### Point defects in crystals that contain tantalum compared by density of states near the Fermi level, substitution energy, distance to the site's neighbours and change in volume per atom

The following table collects calculated density of states near the Fermi level, substitution energy, distance to the site's neighbours and change in volume per atom for 12 point defects in crystals that contain tantalum. We obtain them with PBE+D3(BJ) in GPAW 26.7.0.

| crystal | crystal structure | defect | DOS within 0.4 eV of the Fermi level (states/eV per atom) | substitution energy (eV) | mean distance to neighbours (Å) | change in volume (%) |
|---|---|---|---|---|---|---|
| TaW3Te2S6 | P3m1 | Sb-doped, cell of 36 atoms | 0.19 | 0.101 | 3.15 | -0.4 |
| TaMoS4 | P-6m2 | Bi-doped, cell of 24 atoms | 0.48 | 5.240 | 2.65 | 5.2 |
| TaWS4 | P-6m2 | I-doped, cell of 24 atoms | 0.25 | 0.639 | 2.82 | 3.8 |
| HfTaTe2Se2 | Pm | Br-doped, cell of 24 atoms | 0.42 | -0.059 | 2.78 | 1.3 |
| TaNbSe2S2 | P-6m2 | Sc-doped, cell of 24 atoms | 0.59 | -0.435 | 2.55 | 1.5 |
| TaWSe2S2 | P-6m2 | Bi-doped, cell of 24 atoms | 0.31 | 4.408 | 2.79 | 3.3 |
| TaWSeS3 | P3m1 | Nb-doped, cell of 24 atoms | 0.35 | -0.091 | 2.51 | -0.2 |
| TaMoSe4 | P-6m2 | S-doped, cell of 24 atoms | 0.36 | -0.405 | 2.42 | -0.7 |
| TaS2 | CdI2 type | Br-doped, cell of 27 atoms | 0.34 | -0.084 | 2.72 | 2.7 |
| TaNbSeS3 | P3m1 | Sb-doped, cell of 24 atoms | 0.53 | 4.027 | 2.63 | 2.9 |
| TaSe2 | P6_3/mmc | Cl-doped, cell of 24 atoms | 0.57 | -0.887 | 2.59 | -0.5 |
| TaMoTeSe3 | P3m1 | I-doped, cell of 24 atoms | 0.31 | -0.689 | 2.81 | 0.5 |

When we move to crystals whose substitution energy is higher, the change in volume per atom mostly becomes larger too. The tendency does not hold for Sb-doped TaW3Te2S6 and Sc-doped TaNbSe2S2. Although Sb-doped TaW3Te2S6 has a higher substitution energy (0.101 eV against -0.435 eV), its change in volume per atom is smaller than that of Sc-doped TaNbSe2S2 (-0.4 % against 1.5 %). The comparison of S-doped TaMoSe4 with I-doped TaMoTeSe3 shows the same kind of departure. With -0.405 eV against -0.689 eV, S-doped TaMoSe4 has the higher substitution energy, but its change in volume per atom of -0.7 % is smaller than that of I-doped TaMoTeSe3, which is 0.5 %. Of all entries, Bi-doped TaMoS4 has the largest change in volume per atom, at 5.2 %, and S-doped TaMoSe4 the smallest change in volume per atom, at -0.7 %. The defect energies refer to neutral defects, with atoms exchanged with the pure elements.